Lattice parameter a, elastic constant C11, bulk modulus and shear modulus of crystals of the Cu3Au type

Calculations with revPBE in SIESTA gave the lattice parameter a, elastic constant C11, bulk modulus and shear modulus of 7 crystals of the Cu3Au type, which are listed in the table.

\begin{tabular}{lrrrr}
\hline
crystal & a (Å) & C11 (GPa) & bulk modulus (GPa) & shear modulus (GPa) \\
\hline
Li3Au & 4.0002 & 49 & 36.0 & 17 \\
NbIr3 & 3.9331 & 506 & 311.4 & 198 \\
NbRh3 & 3.9108 & 387 & 247.6 & 143 \\
FePd3 & 3.9122 & 218 & 164.9 & 68 \\
InPt3 & 4.0782 & 240 & 185.8 & 62 \\
MnPt3 & 3.9503 & 268 & 195.2 & 80 \\
Pd3Pt & 3.9591 & 216 & 178.5 & 50 \\
\hline
\end{tabular}

The lattice parameter a ranged from 3.9108 Å for NbRh3 to 4.0782 Å for InPt3. A higher shear modulus tended to go with a smaller lattice parameter a in this table. An example that did not follow was NbIr3 against NbRh3. The shear modulus was 198 GPa for NbIr3 and 143 GPa for NbRh3, yet the lattice parameter a of NbIr3 (3.9331 Å) was larger than that of NbRh3 (3.9108 Å). Of the crystals in the table, 3 contain platinum. Their mean lattice parameter a was 3.9959 Å, against 3.9391 Å for the others.